# Computed densities of states near the Fermi level across crystals that contain gold

This table brings together the densities of states near the Fermi level of 10 crystals that contain gold. The numbers come from calculations with PBEsol in GPAW. The geometries used here come from an earlier relaxation with r2SCAN. The mean atomic mass listed for each crystal is fixed by its formula and is not an outcome of the calculations.

```
crystal,structure,DOS within 0.2 eV of the Fermi level (states/eV per atom),mean atomic mass (u)
Be4CdAu3,R3,0.2,92.42
MgGaAu,P-62m,0.3,97.00
CoAuSn8,C222,0.4,120.56
CoCuAu2Sn4,P2/m,0.5,123.91
CuAuSn2,Pnnm,0.3,124.48
AgAuSn8,C222,0.5,125.45
CuAu,P4/mmm,0.3,130.26
GaAu,Pnma,0.2,133.35
Cs2InAuI6,P4/mmm,0.1,133.90
InCoAuBi,Pmn2_1,0.6,144.93
```

In this table, the mean atomic mass and the density of states near the Fermi level show no clear relation to each other. For the 3 entries that contain cobalt, the mean density of states near the Fermi level comes to 0.5 states/eV per atom, while the remaining crystals average 0.3 states/eV per atom.